The table below lists the ionisation energy and mean nearest-neighbour distance of 7 films with (010) faces. All values were calculated with PBEsol in VASP.

| crystal | crystal structure | film | ionisation energy (eV) | mean nearest-neighbour distance (Å) |
|---|---|---|---|---|
| SiGeO4(010) | Cmmm | 12.3 Å | 7.82 | 1.797 |
| HfSiO4(010) | Cmmm | 6.5 Å | 7.35 | 1.826 |
| HfSnO4(010) | – | 7 Å, O at the surface | 7.74 | 1.999 |
| YSc2InN4(010) | C2/m | 6.6 Å | 3.96 | 2.109 |
| CaHgF4(010) | Cmmm | 11.1 Å | 7.07 | 2.223 |
| Al2InP3(010) | Imm2 | 17.8 Å | 5.50 | 2.381 |
| Ga3SbAs2(010) | Imm2 | 18.5 Å | 4.54 | 2.482 |

The ionisation energy ranges from 3.96 eV for YSc2InN4(010) up to 7.82 eV for SiGeO4(010). Crystals with a higher ionisation energy mostly have a smaller mean nearest-neighbour distance, although this is a tendency and not a strict rule.

An exception is Al2InP3(010): its ionisation energy is higher than that of YSc2InN4(010) (5.50 eV against 3.96 eV), yet its mean nearest-neighbour distance is larger (2.381 Å against 2.109 Å). For the crystals that contain oxygen, 3 in total, the mean ionisation energy is 7.64 eV. For the rest it is 5.27 eV.